# Crystals of space group R-3c: elastic constant C44, elastic constant C12 and Young's modulus

This section collects elastic constant C44, elastic constant C12 and Young's modulus for 20 crystals of space group R-3c. The values are results of MACE-MPA-0 calculations carried out with MACE.

```
crystal  C44 (GPa)  C12 (GPa)  Young's modulus (GPa)
AlInO3          78     233.22                  136.6
Ni2O3           70     190.91                  187.4
ScInO3          60     178.29                  128.1
LuScO3          59     174.73                  151.1
NbCuO3          66     173.55                  159.5
HfZnO3          92     169.23                  225.4
V2O3            67     167.80                  166.7
TaCuO3          81     165.18                  193.2
Al2O3          132     154.59                  357.5
NbCu5           27     142.30                  107.8
In2O3           60     131.24                  163.8
ZnSiO3          25     114.81                   98.6
Zr3N            60     102.51                  146.7
TlBO3           35      99.53                  107.0
Al2S3           42      73.83                  125.0
AlGaS3          22      73.55                   79.6
In2S3           18      72.35                   61.3
ZrHgS3          24      64.04                   67.1
AlGaSe3         14      55.67                   51.0
Cs6I4O           4       5.89                   12.9
```

Of all entries, Cs6I4O shows the lowest Young's modulus, 12.9 GPa, and Al2O3 the highest, 357.5 GPa. There is a general tendency for the Young's modulus to be higher in crystals whose elastic constant C44 is higher. Against this trend, AlInO3 has a higher elastic constant C44 than In2O3 (78 GPa versus 60 GPa), and still the Young's modulus of AlInO3 is lower: 136.6 GPa against 163.8 GPa. The comparison of ScInO3 with LuScO3 also runs against the tendency. Although the elastic constant C44 of ScInO3 is higher (60 GPa against 59 GPa), its Young's modulus of 128.1 GPa is lower than the 151.1 GPa found for LuScO3. The 13 crystals that contain oxygen have a mean Young's modulus of 160.6 GPa, the others one of 91.2 GPa.